The table lists defect formation energy and maximum gap near the Fermi level for 11 hydrogen interstitials, calculated with r2SCAN in VASP 6.6.1.

```json
[
  {"crystal": "ZrHf3O8", "crystal structure": "I-42m", "defect": "H interstitial, cell of 25 atoms", "defect formation energy (eV)": 3.18, "max. gap near the Fermi level (eV)": 4.3},
  {"crystal": "WO3", "crystal structure": "P4/ncc", "defect": "H interstitial, cell of 33 atoms", "defect formation energy (eV)": -0.28, "max. gap near the Fermi level (eV)": 1.6},
  {"crystal": "ZnO", "crystal structure": "R3m", "defect": "H interstitial, cell of 33 atoms", "defect formation energy (eV)": 1.61, "max. gap near the Fermi level (eV)": 1.1},
  {"crystal": "Zr3HfO8", "crystal structure": "Pmm2", "defect": "H interstitial, cell of 25 atoms", "defect formation energy (eV)": 3.06, "max. gap near the Fermi level (eV)": 4.3},
  {"crystal": "SrHfO3", "crystal structure": "Pnma", "defect": "H interstitial, cell of 41 atoms", "defect formation energy (eV)": 3.34, "max. gap near the Fermi level (eV)": 4.9},
  {"crystal": "CaMo2PbO8", "crystal structure": "I-4", "defect": "H interstitial, cell of 25 atoms", "defect formation energy (eV)": 1.09, "max. gap near the Fermi level (eV)": 1.8},
  {"crystal": "Mg2ZnO3", "crystal structure": "P-3m1", "defect": "H interstitial, cell of 49 atoms", "defect formation energy (eV)": 3.45, "max. gap near the Fermi level (eV)": 3.1},
  {"crystal": "Cs2MnTe2", "crystal structure": "Ibam", "defect": "H interstitial, cell of 31 atoms", "defect formation energy (eV)": 1.07, "max. gap near the Fermi level (eV)": 1.6},
  {"crystal": "CaF2", "crystal structure": "fluorite", "defect": "H interstitial, cell of 25 atoms", "defect formation energy (eV)": 2.50, "max. gap near the Fermi level (eV)": 4.0},
  {"crystal": "AlF3", "crystal structure": "ReO3 type", "defect": "H interstitial, cell of 33 atoms", "defect formation energy (eV)": 2.46, "max. gap near the Fermi level (eV)": 4.8},
  {"crystal": "ZrSnS4", "crystal structure": "Imma", "defect": "H interstitial, cell of 25 atoms", "defect formation energy (eV)": 0.14, "max. gap near the Fermi level (eV)": 0.7}
]
```

With 3.45 eV, the H interstitial in Mg2ZnO3 tops the table in defect formation energy. At the bottom is the H interstitial in WO3, with −0.28 eV. A larger maximum gap near the Fermi level mostly goes with a higher defect formation energy. This does not hold for the H interstitial in AlF3 and the H interstitial in Mg2ZnO3. Although the H interstitial in AlF3 has the larger maximum gap near the Fermi level (4.8 eV against 3.1 eV), its defect formation energy of 2.46 eV is lower than the 3.45 eV of the H interstitial in Mg2ZnO3. The 3 crystals that contain hafnium have a mean defect formation energy of 3.19 eV, the others one of 1.51 eV.

Neutral defects only. Atoms are exchanged with the pure elements.